# Crystals of space group Amm2: calculated density, volume per atom, minimum optical phonon frequency and maximum zone-centre phonon frequency without LO shift

For 14 crystals of space group Amm2, the density, volume per atom, minimum optical phonon frequency and maximum zone-centre phonon frequency without LO shift given below were calculated with SevenNet-l3i5 using SevenNet 0.13.0.

```
crystal,density (g/cm³),volume per atom (Å³),min. optical phonon at Γ (cm⁻¹),"max. phonon at Γ, no LO shift (cm⁻¹)"
TaNbB2,10.69,11.5,168.3,547.0
PbTiO3,7.68,13.1,63.9,587.8
Al2Cu5Ag,7.51,13.3,67.6,283.0
CoNi2B3,7.22,8.0,91.9,772.8
K2TaBiO6,6.50,14.4,76.8,714.4
Ba3Ti2SnO9,6.24,13.7,-261.8,689.8
BaZr2SnO6,5.79,15.3,-96.1,667.8
HfTi2NbSi8,5.44,15.0,117.5,391.8
RbNbSe3,4.82,28.6,40.1,263.5
Sr2Zr2Se5S,4.70,27.7,-74.0,344.9
Ba2AlAs,4.49,34.8,58.4,210.1
Ca2Zr2Se5S,4.04,28.3,-95.8,359.6
Mg2ZrTiO6,3.36,14.0,-114.9,860.9
KCuH2O2,3.04,12.4,-503.2,3797.1
```

The density and the minimum optical phonon frequency tend to rise together: a higher density usually means a higher minimum optical phonon frequency. Ba3Ti2SnO9 and Ba2AlAs go against this tendency: Ba3Ti2SnO9 has the higher density (6.24 g/cm³ against 4.49 g/cm³), yet its minimum optical phonon frequency, −261.8 cm⁻¹, is lower than that of Ba2AlAs, 58.4 cm⁻¹. PbTiO3 and HfTi2NbSi8 also do not follow the rule. Judged by density, PbTiO3 ranks above HfTi2NbSi8 (7.68 g/cm³ against 5.44 g/cm³), whereas its minimum optical phonon frequency is lower than that of HfTi2NbSi8, at 63.9 cm⁻¹ compared with 117.5 cm⁻¹. TaNbB2 has the highest density in the table, 10.69 g/cm³, and KCuH2O2 the lowest, 3.04 g/cm³.

When a phonon frequency is listed as negative, the frequency is in fact imaginary. This indicates that the structure, in this form, is not stable. Whether every crystal listed here can actually be made is not settled by these calculations, and some are purely hypothetical.